Computed ionisation energy, band gap and layer spacing across sheets that contain sulfur

All 12 sheets that contain sulfur in the table were run with HSE06+D3 in VASP, and the columns give ionisation energy, band gap and layer spacing.

```
crystal	form	ionisation energy (eV)	band gap (eV)	layer spacing (Å)
As2Te2S	parallel, Te over S	5.07	1.2	9.68
SbS2	4 layers	5.14	1.7	5.20
SiS	4 layers	5.37	0.9	7.01
InSbS	2 layers	5.64	2.2	5.78
Hf2TiSe4S2	2 layers	6.04	0.9	6.24
PdPt3S8	2 layers	6.57	1.5	5.58
ZrS3	2 layers	6.58	2.0	9.14
InS	2 layers	6.62	2.2	8.33
ZrHf4S10	2 layers	7.00	2.0	6.04
SiS2	2 layers	7.02	2.3	6.01
SnS2	2 layers	7.38	2.4	6.16
V2Pd3S8	3 layers	7.39	2.3	6.85
```

By and large, the ionisation energy is higher for crystals whose band gap is larger. An exception shows up with SbS2, whose band gap of 1.7 eV is larger than that of Hf2TiSe4S2 (0.9 eV). Its ionisation energy, 5.14 eV, is nonetheless lower than the 6.04 eV of Hf2TiSe4S2. The same thing happens with InSbS and PdPt3S8. Although InSbS has a larger band gap (2.2 eV vs. 1.5 eV), its ionisation energy is lower, with 5.64 eV for InSbS against 6.57 eV for PdPt3S8.